This table holds 6 point defects in crystals that contain selenium. Its columns give the maximum shift of a host atom and maximum atomic spin moment. All values came from PBEsol calculations in GPAW.

| crystal | crystal structure | defect | max. shift of a host atom (Å) | max. spin moment of an atom (μB) |
|---|---|---|---|---|
| Mn2TeSe | R-3m | Te vacancy, cell of 27 atoms | 0.49 | 3.830 |
| MnZnSe2 | R3m | Zn vacancy, cell of 27 atoms | 0.11 | 4.089 |
| Al2SeS | – | Al-on-Se antisite, sheet, cell of 36 atoms | 0.44 | 0.061 |
| GaSe | – | Ga vacancy, sheet, cell of 35 atoms | 1.19 | 0.022 |
| ZnSe | zinc blende | H interstitial, cell of 33 atoms | 0.59 | 0.156 |
| Zn2SeS | P-4m2 | Zn-on-S antisite, cell of 32 atoms | 0.23 | 0.252 |

A larger maximum atomic spin moment generally went with a smaller maximum shift of a host atom. This was a tendency, not a strict rule. An exception appeared with the Te vacancy in Mn2TeSe. Its maximum atomic spin moment of 3.830 μB exceeded the 0.061 μB of the Al-on-Se antisite in Al2SeS. Its maximum shift of a host atom of 0.49 Å was nonetheless larger than that of the Al-on-Se antisite in Al2SeS, which was 0.44 Å. The mean maximum shift of a host atom was 0.31 Å for the 3 crystals that contain zinc. It was 0.71 Å for all other crystals.